### Calculated energy above the bulk and maximum atomic spin moment for single layers that contain bromine

This table covers 10 single layers that contain bromine. It shows energy above the bulk and maximum atomic spin moment. These were computed with PBE+D3(BJ), using VASP.

```
crystal   energy above the bulk (J/m²)  max. spin moment of an atom (μB)
VBiP2Br2                          0.40                              0.27
TiIrBr6                           0.23                              0.84
VBrClO                            0.27                              1.06
NiBr2                             0.25                              1.37
NiBrCl                            0.25                              1.41
VBrO                              0.28                              1.88
Fe2PBr                            0.54                              2.37
LaNdBr4                           0.32                              3.46
CrBr2                             0.25                              3.68
GdYBr6                            0.18                              6.77
```

Energy above the bulk does not tell us much about maximum atomic spin moment here. There is no clear pattern. 3 crystals here contain vanadium. Their mean maximum atomic spin moment is 1.07 μB. For the others, it is 2.84 μB.